## Computed values of Fermi velocity, formation energy, density of states near the Fermi level and volume per atom for crystals of space group P4/mmm that contain tellurium

We start with 7 crystals of space group P4/mmm that contain tellurium. Their Fermi velocity, formation energy, density of states near the Fermi level and volume per atom were calculated with PBEsol in the unnamed code, and the table shows the results.

| crystal | mean Fermi velocity (×10⁵ m/s) | formation energy (eV/atom) | DOS within 0.2 eV of the Fermi level (states/eV per atom) | volume per atom (Å³) |
|---|---|---|---|---|
| HgPbTeS | 6.67 | −0.24 | 0.351 | 26.9 |
| Hg2TeS | 6.99 | −0.01 | 0.453 | 23.9 |
| CdHgTeS | 7.18 | −0.18 | 0.297 | 23.8 |
| HgGeTeS | 7.17 | −0.04 | 0.259 | 23.6 |
| ZnHgTeS | 8.29 | −0.08 | 0.324 | 22.1 |
| GaCuTe2 | 7.80 | −0.07 | 0.455 | 21.9 |
| CuPtTe2 | 8.59 | −0.07 | 0.566 | 20.4 |

Of all the crystals in the table, HgPbTeS has the largest volume per atom, at 26.9 Å³, and CuPtTe2 the smallest volume per atom, at 20.4 Å³. If you sort the table by volume per atom, you will find that a larger volume per atom generally means a lower Fermi velocity. Look at CdHgTeS and HgGeTeS to see that the rule is not strict: CdHgTeS has a larger volume per atom (23.8 Å³ against 23.6 Å³), but a higher Fermi velocity (7.18 ×10⁵ m/s against 7.17 ×10⁵ m/s).